This table holds surface energy, mean nearest-neighbour distance and band gap of 8 films with (001) faces. Each value is an optB88-vdW result from CP2K.

```
crystal     crystal structure    film  surface energy (J/m²)  mean nearest-neighbour distance (Å)  band gap (eV)
RuO2(001)              rutile   6.2 Å                  2.039                                 1.88           0.00
TlBr(001)           rock salt  16.9 Å                  0.202                                 3.29           2.36
ZnWO4(001)               P2/c   9.9 Å                  1.222                                 1.84           3.23
TiGe2(001)               Fddd  10.9 Å                  1.584                                 2.62           0.00
KVSe2(001)               C2/c   5.2 Å                  0.793                                 2.56           0.43
PdSi(001)                Pnma   9.1 Å                  1.656                                 2.44           0.00
TaC(001)            rock salt   9.0 Å                  1.948                                 2.14           0.00
PbSe(001)           rock salt  12.4 Å                  0.333                                 2.92           1.12
```

As a rule, where the band gap is larger, the surface energy is lower. Against the trend, ZnWO4(001) has a larger band gap than PbSe(001), 3.23 eV against 1.12 eV, and a surface energy that is higher, 1.222 J/m² against 0.333 J/m².